Maximum atomic spin moment, formation energy and density across crystals of space group Cm, computed values

The table below lists the maximum atomic spin moment, formation energy and density of 9 crystals of space group Cm, all calculated with PBEsol in the unnamed code.

| crystal | max. spin moment of an atom (μB) | formation energy (eV/atom) | density (g/cm³) |
|---|---|---|---|
| VMnAg5 | 3.927 | 0.30 | 9.528 |
| Mn2PCl | 3.179 | -0.14 | 5.090 |
| FeCoNi4Pt3 | 2.875 | -0.11 | 14.146 |
| TaCrN2 | 1.563 | -0.61 | 9.902 |
| Zr2TaCo3 | 1.067 | -0.16 | 9.799 |
| Ta4Co6CuRh | 0.884 | -0.20 | 13.527 |
| Ta4Co6CuRu | 0.790 | -0.18 | 13.506 |
| Zn3CuO4 | 0.529 | -1.17 | 5.762 |
| TaAl2Co3 | 0.359 | -0.24 | 9.129 |

Crystals with a higher formation energy tend to have a larger maximum atomic spin moment as well, though this is not a strict rule. Compare Ta4Co6CuRu with TaCrN2. Although Ta4Co6CuRu has a higher formation energy (-0.18 eV/atom versus -0.61 eV/atom), its maximum atomic spin moment is smaller (0.790 μB versus 1.563 μB). The formation energy spans the range from -1.17 eV/atom for Zn3CuO4 to 0.30 eV/atom for VMnAg5.